# Comparing density of states near the Fermi level and maximum atomic spin moment among point defects in crystals that contain phosphorus

For 11 point defects in crystals that contain phosphorus, the density of states near the Fermi level and maximum atomic spin moment were computed with r2SCAN. The program used was the unnamed code. The table summarises the results. These calculations start from crystal structures that had been relaxed with PBEsol.

```
crystal    crystal structure                                               defect  DOS within 0.4 eV of the Fermi level (states/eV per atom)  max. spin moment of an atom (μB)
FeNiP                  P-62m                  Fe-on-Ni antisite, cell of 27 atoms                                                       0.59                               2.1
MnP                     Pnma                         Mn vacancy, cell of 31 atoms                                                       0.45                               1.9
FeP                     Pnma                     N interstitial, cell of 33 atoms                                                       0.24                               1.0
CaZnNiP2               I-4m2                           Fe-doped, cell of 25 atoms                                                       0.37                               2.2
MnIrB2P2                  P1                            S-doped, cell of 36 atoms                                                       0.27                               2.8
Cr5P4I4                 P3m1     I-on-Cr antisite (site 3 of 3), cell of 26 atoms                                                       0.28                               3.3
CsMn2P2               I4/mmm                            K-doped, cell of 25 atoms                                                       0.52                               2.0
Mn2CoNiP2             P2_1/m                                             12.5% Fe                                                       0.47                               2.9
Mn2PtRuP2             Pmn2_1                                               25% Co                                                       0.34                               3.4
BaMn2P2               I4/mmm                            C-doped, cell of 25 atoms                                                       0.53                               1.7
MnNiP                  P-62m  P vacancy (next to 3 Mn and 6 Ni), cell of 26 atoms                                                       0.49                               3.4
```

The density of states near the Fermi level does not follow the maximum atomic spin moment in any clear way here. If we separate the 4 crystals that contain nickel from the rest, we find an average density of states near the Fermi level of 0.48 states/eV per atom for this group and 0.38 states/eV per atom for the remaining crystals.